The table lists elastic constant C44, shear modulus and minimum optical phonon frequency for 11 crystals that contain lead. All values were calculated with PBEsol in the unnamed code.

```json
[
  {"crystal": "Ba2ZrPbO6", "structure": "P4/mmm", "C44 (GPa)": 71.2, "shear modulus (GPa)": 82, "min. optical phonon at Γ (cm⁻¹)": 69.04},
  {"crystal": "BePbN2", "structure": "I-42d", "C44 (GPa)": 109.6, "shear modulus (GPa)": 81, "min. optical phonon at Γ (cm⁻¹)": 115.32},
  {"crystal": "Ti2Pb2O5", "structure": "P4/mmm", "C44 (GPa)": 41.8, "shear modulus (GPa)": 57, "min. optical phonon at Γ (cm⁻¹)": -153.27},
  {"crystal": "Fe2CoPb", "structure": "F-43m", "C44 (GPa)": 79.7, "shear modulus (GPa)": 48, "min. optical phonon at Γ (cm⁻¹)": 152.23},
  {"crystal": "Ca6PbBiN2", "structure": "Fm-3m", "C44 (GPa)": 46.0, "shear modulus (GPa)": 43, "min. optical phonon at Γ (cm⁻¹)": 70.13},
  {"crystal": "ZnPbSeS", "structure": "P4/mmm", "C44 (GPa)": 21.7, "shear modulus (GPa)": 29, "min. optical phonon at Γ (cm⁻¹)": -142.14},
  {"crystal": "SnPb3Te2Se2", "structure": "R3m", "C44 (GPa)": 47.5, "shear modulus (GPa)": 29, "min. optical phonon at Γ (cm⁻¹)": 38.21},
  {"crystal": "Pb8Te4SeS3", "structure": "R-3m", "C44 (GPa)": 46.8, "shear modulus (GPa)": 29, "min. optical phonon at Γ (cm⁻¹)": 28.79},
  {"crystal": "Li4Ag2PbBi", "structure": "R3m", "C44 (GPa)": 18.3, "shear modulus (GPa)": 19, "min. optical phonon at Γ (cm⁻¹)": 36.87},
  {"crystal": "RbPb2AsBr2", "structure": "P-6m2", "C44 (GPa)": 19.1, "shear modulus (GPa)": 13, "min. optical phonon at Γ (cm⁻¹)": 39.63},
  {"crystal": "GePb4", "structure": "R-3m", "C44 (GPa)": 10.3, "shear modulus (GPa)": 10, "min. optical phonon at Γ (cm⁻¹)": 13.38}
]
```

Sorted by shear modulus, the crystals show a mostly rising elastic constant C44. A crystal with a higher shear modulus usually has a higher elastic constant C44. Ti2Pb2O5 and SnPb3Te2Se2 break the trend. The shear modulus is higher for Ti2Pb2O5 (57 GPa) than for SnPb3Te2Se2 (29 GPa). The elastic constant C44 is lower for Ti2Pb2O5 (41.8 GPa) than for SnPb3Te2Se2 (47.5 GPa). The elastic constant C44 is highest for BePbN2 (109.6 GPa) and lowest for GePb4 (10.3 GPa). Phonon frequencies are listed in the table. A negative value marks an imaginary frequency. An imaginary frequency means that the structure is not stable in this form. These calculations do not show whether all of these crystals can be made. Some exist only on paper.